## Crystals of space group P3m1 that contain bismuth: calculated volume per atom, elastic constant C11 and elastic constant C44

This table gives the volume per atom, elastic constant C11 and elastic constant C44 of 8 crystals of space group P3m1 that contain bismuth, as obtained from PET-OMat-S calculations carried out in UPET.

```
crystal,volume per atom (Å³),C11 (GPa),C44 (GPa)
In2Ag2Bi,25.556,54,3.86
NiPdBiSb,20.366,120,39.09
AuSnBi,27.514,56,12.90
In2Au2Bi,25.831,62,4.42
Ga2BiAs,28.688,75,12.34
In2Pd2Bi,22.396,103,22.06
In2Cu2Bi,21.846,73,12.05
CuAuSnBi,22.926,87,18.20
```

At the two ends of the range in elastic constant C11 are NiPdBiSb, with 120 GPa, and In2Ag2Bi, with 54 GPa. Looking down the table, one sees that the elastic constant C44 mostly follows the elastic constant C11: crystals with a higher elastic constant C11 usually have a higher elastic constant C44.

A comparison of In2Cu2Bi with AuSnBi runs against this tendency: In2Cu2Bi has a higher elastic constant C11 (73 GPa against 56 GPa), and yet its elastic constant C44, 12.05 GPa, is lower than the 12.90 GPa of AuSnBi. Consider In2Cu2Bi 73 GPa, In2Ag2Bi 54 GPa, In2Au2Bi 62 GPa. Here one element is exchanged for the one below it in the same group, but the elastic constant C11 does not follow a single direction.